## Crystals of space group I4_1md compared by density, mean nearest-neighbour distance and lattice parameter c

Below are density, mean nearest-neighbour distance and lattice parameter c of 7 crystals of space group I4_1md. None of the values is measured. They were computed in VASP 6.6.1 with r2SCAN+rVV10. The mean atomic mass column needs no calculation. The formula alone fixes it.

| crystal | density (g/cm³) | mean nearest-neighbour distance (Å) | mean atomic mass (u) | c (Å) |
|---|---|---|---|---|
| WAs | 13.363 | 2.5462 | 129.4 | 11.4886 |
| TaAs | 12.277 | 2.6072 | 127.9 | 11.6945 |
| MoAs | 8.802 | 2.5464 | 85.4 | 11.5535 |
| NbN | 8.205 | 2.2165 | 53.5 | 10.2873 |
| NbAs | 7.971 | 2.6187 | 83.9 | 11.7371 |
| NbP | 6.417 | 2.5422 | 61.9 | 11.4561 |
| Ga2TeS2 | 4.352 | 2.3421 | 66.2 | 10.1057 |

Sorting by lattice parameter c roughly sorts by mean nearest-neighbour distance too. The crystals with a larger lattice parameter c mostly show a larger mean nearest-neighbour distance. NbN and Ga2TeS2 form an exception. NbN has a larger lattice parameter c (10.2873 Å against 10.1057 Å). Its mean nearest-neighbour distance is smaller all the same (2.2165 Å against 2.3421 Å).